## Calculated volume per atom and density for crystals of space group P4/mbm

Calculations with PBE in VASP supplied the volume per atom and density shown for the 11 crystals of space group P4/mbm in this table. The column of mean atomic masses is derived from the formulas and is independent of the calculations.

| crystal | volume per atom (Å³) | density (g/cm³) | mean atomic mass (u) |
|---|---|---|---|
| Hf2SnTe2 | 24.4 | 10.0 | 146.2 |
| MoN2 | 8.6 | 8.0 | 41.3 |
| NaPtI3 | 33.2 | 6.0 | 119.8 |
| Ti2SiSe2 | 17.2 | 5.4 | 56.4 |
| InC2 | 16.4 | 4.7 | 46.3 |
| KTaS3 | 22.7 | 4.6 | 63.2 |
| Si2As | 18.8 | 3.9 | 43.7 |
| Ca2SiN2 | 13.4 | 3.4 | 27.3 |
| Si3Br2 | 24.4 | 3.3 | 48.8 |
| Si | 17.2 | 2.7 | 28.1 |
| CaH3 | 16.9 | 1.1 | 10.8 |

The mean atomic mass and the density move largely in step, and a higher density is found mostly among the crystals whose mean atomic mass is higher. Compare KTaS3 with MoN2. The former has the higher mean atomic mass, 63.2 u against 41.3 u, but its density is lower, 4.6 g/cm³ against 8.0 g/cm³. The lower density of KTaS3 follows from its atoms taking up more room than those of MoN2, 22.7 Å³ against 8.6 Å³ per atom, which outweighs their greater mass. The density ranges from 1.1 g/cm³ for CaH3 to 10.0 g/cm³ for Hf2SnTe2.